Let me start with what is in the table: 16 point defects in crystals that contain lithium and their maximum atomic spin moment and maximum gap near the Fermi level, each value from a SIESTA 5.4.2 calculation with LDA. Just so it's clear where the structures come from, they had been relaxed with r2SCAN beforehand, not with the method used for these values.

| crystal | crystal structure | defect | max. spin moment of an atom (μB) | max. gap near the Fermi level (eV) |
|---|---|---|---|---|
| Li2SiO3 | Cmc2_1 | Li-on-Si antisite, cell of 36 atoms | 1.14 | 4.448 |
| LiNbO3 | R3c | Ni-doped, cell of 40 atoms | 1.11 | 0.874 |
| LiHF2 | R-3m | S-doped, cell of 32 atoms | 0.77 | 4.497 |
| LiHS | Pmc2_1 | P-doped, cell of 24 atoms | 0.65 | 2.129 |
| Li7NbO6 | R3 | Nb interstitial, cell of 29 atoms | 0.63 | 2.327 |
| LiGe2N3 | Cmc2_1 | C-doped, cell of 36 atoms | 0.59 | 1.831 |
| Li2O | antifluorite | P-doped, cell of 48 atoms | 0.51 | 2.986 |
| NaLiSiH6 | F-43m | H vacancy, cell of 35 atoms | 0.30 | 0.874 |
| LiGaS2 | Pna2_1 | Li-on-S antisite (site 1 of 2), cell of 32 atoms | 0.23 | 1.471 |
| LiIO3 | P6_3 | Sn-doped, cell of 30 atoms | 0.20 | 2.369 |
| BaLiF3 | cubic perovskite | F vacancy, cell of 39 atoms | 0.16 | 5.510 |
| LiGaTe2 | I-42d | Ge-doped, cell of 40 atoms | 0.15 | 0.803 |
| LiF | rock salt | F vacancy, cell of 31 atoms | 0.11 | 6.122 |
| Li3AlGa2O6 | C2/m | Li vacancy (site 2 of 2), cell of 35 atoms | 0.11 | 4.411 |
| NaLiTa2O6 | R3 | Na vacancy, cell of 39 atoms | 0.08 | 4.346 |
| LiTaO3 | R3c | Sc-doped, cell of 40 atoms | 0.00 | 3.421 |

Nothing in the table has a maximum atomic spin moment above that of the Li-on-Si antisite in Li2SiO3, 1.14 μB, or below that of Sc-doped LiTaO3, 0.00 μB. Sorting these crystals by maximum gap near the Fermi level tells us nothing clear about their maximum atomic spin moment.